## Calculated work function and mean nearest-neighbour distance for sheets that contain bromine

For 9 sheets that contain bromine, the work function and mean nearest-neighbour distance were calculated with LDA using CP2K 2026.2, and the table gives the results.

| crystal | form | work function (eV) | mean nearest-neighbour distance (Å) |
|---|---|---|---|
| TiBrO | single layer | 5.133 | 2.18 |
| CoSBr | single layer | 5.768 | 2.25 |
| NiSBr | single layer | 5.468 | 2.27 |
| ZrTiP2Br2 | single layer | 5.351 | 2.47 |
| ZrTiAs2Br2 | single layer | 5.117 | 2.54 |
| ZrTiBr2 | turned 180°, Br over Ti | 4.330 | 2.65 |
| ZrTiSb2Br2 | single layer | 4.918 | 2.67 |
| ZrTiBi2Br2 | single layer | 4.726 | 2.70 |
| LaBr2 | 2 layers | 4.491 | 3.00 |

In most pairs, the crystal with the larger mean nearest-neighbour distance has the smaller work function. The tendency fails for NiSBr and TiBrO. Although NiSBr has the larger mean nearest-neighbour distance, 2.27 Å against 2.18 Å, its work function of 5.468 eV is larger than the 5.133 eV of TiBrO. At 5.768 eV, the work function of CoSBr is the largest in the set, and at 4.330 eV, that of ZrTiBr2 is the smallest.